**Effective hole mass and Debye temperature: crystals that contain silver**

Here are 19 crystals that contain silver. The effective hole mass and Debye temperature in each row come from PBEsol calculations run in the unnamed plane-wave code.

\begin{tabular}{lrr}
\hline
crystal & hole mass (mₑ) & elastic Debye temperature (K) \\
\hline
Al2GaAg3Se6 (C2) & 0.164 & 214.0 \\
BeAg2SnSe4 (I-4) & 0.184 & 209.3 \\
ZnCuAgGeS4 (I-4) & 0.205 & 301.9 \\
Zn2AlAgSe4 (I-42m) & 0.270 & 249.2 \\
LiGa2AgSe4 (I-4) & 0.369 & 220.7 \\
Al2Ag2Se3S (C2) & 0.405 & 226.1 \\
LiIn2AgS4 (I-4) & 0.452 & 228.5 \\
Na2In3AgS6 (C2/m) & 0.460 & 305.8 \\
CuAg2Se3C3N3 (Cm) & 0.506 & 184.8 \\
KAg2I3 (Cmcm) & 0.637 & 111.5 \\
RbAg2I3 (Cmcm) & 0.652 & 107.8 \\
AgBS2 (I-42d) & 0.702 & 303.7 \\
GaAg2BS4 (I-4) & 0.761 & 279.8 \\
CsAg2I3 (Cmcm) & 0.781 & 99.5 \\
AlAgSiSe4 (I-4) & 0.973 & 240.4 \\
Na7Ag2P3 (C2/m) & 1.076 & 201.2 \\
ZnAg2SiS4 (Pmn2\_1) & 1.081 & 274.1 \\
CaMgGaAgSe4 (I-4) & 1.978 & 162.5 \\
KAgO (I4/mmm) & 3.058 & 219.8 \\
\hline
\end{tabular}

In this table the Debye temperature and the effective hole mass show no clear relation. LiGa2AgSe4 (Debye temperature 220.7 K) and KAgO (Debye temperature 219.8 K) are nearly level in Debye temperature. In effective hole mass they differ clearly, 0.369 mₑ against 3.058 mₑ. The effective hole mass rises steadily down the group: KAg2I3 0.637 mₑ, RbAg2I3 0.652 mₑ, CsAg2I3 0.781 mₑ. The effective hole mass ranges from 0.164 mₑ for Al2GaAg3Se6 up to 3.058 mₑ for KAgO.

A calculation of this kind does not settle whether each crystal can be made. Several may exist only on paper.